Table of density of states near the Fermi level, mean nearest-neighbour distance and density for crystals of space group Cm

The table below lists the density of states near the Fermi level, mean nearest-neighbour distance and density of 7 crystals of space group Cm. All values were calculated with PBEsol in VASP 6.6.1.

\begin{tabular}{lrrr}
\hline
crystal & DOS within 0.2 eV of the Fermi level (states/eV per atom) & mean nearest-neighbour distance (Å) & density (g/cm³) \\
\hline
Ni3Ag2Sn2 & 0.61 & 2.507 & 9.20 \\
Al4Co2Ni & 0.49 & 2.407 & 5.56 \\
NbW2CN2 & 0.30 & 2.171 & 13.41 \\
Na4Sb3Br3 & 0.30 & 2.848 & 3.86 \\
Al5Cu3Ag2 & 0.23 & 2.494 & 5.98 \\
WMo2Si5Ge & 0.10 & 2.596 & 8.00 \\
SiSn7 & 0.08 & 2.717 & 5.45 \\
\hline
\end{tabular}

In most pairs of crystals, the one with the larger mean nearest-neighbour distance has the lower density. The mean nearest-neighbour distance of Ni3Ag2Sn2 is larger than that of Al4Co2Ni, 2.507 Å compared with 2.407 Å, and still its density is higher: 9.20 g/cm³ for Ni3Ag2Sn2, 5.56 g/cm³ for Al4Co2Ni. In the mean nearest-neighbour distance column, the top value is found for Na4Sb3Br3 and the bottom value for NbW2CN2, 2.848 Å and 2.171 Å respectively.